The table below lists lattice parameter a and density for 11 crystals of space group Pm-3, calculated with PBEsol in the unnamed plane-wave code. The mean atomic mass column comes from the formulas, not from the calculations.

```
crystal   a (Å)  mean atomic mass (u)  density (g/cm³)
V6SiSn   4.7788                 56.56             6.88
Nb6AlIr  5.1228                 97.08             9.59
Nb6AlGa  5.1320                 81.77             8.04
RhIrW6   4.9641                174.77            18.98
Ti7Ir    5.0208                 65.91             6.92
V6SnPb   4.9289                 78.95             8.76
TaW7     5.0583                183.48            18.83
NbW7     5.0579                172.47            17.71
V6CoRh   4.6579                 58.44             7.68
V6GeSn   4.8047                 62.12             7.44
W7Mo     5.0277                172.85            18.07
```

The largest lattice parameter a in the table belongs to Nb6AlGa (5.1320 Å), the smallest to V6CoRh (4.6579 Å). On the whole, the mean atomic mass rises with the lattice parameter a: where the lattice parameter a is larger, the mean atomic mass is mostly higher too. Nb6AlGa and RhIrW6 go against this tendency. Nb6AlGa has the larger lattice parameter a (5.1320 Å against 4.9641 Å), yet its mean atomic mass is lower (81.77 u against 174.77 u). Averaged over the 4 crystals that contain vanadium, the lattice parameter a is 4.7926 Å. For the rest it is 5.0548 Å.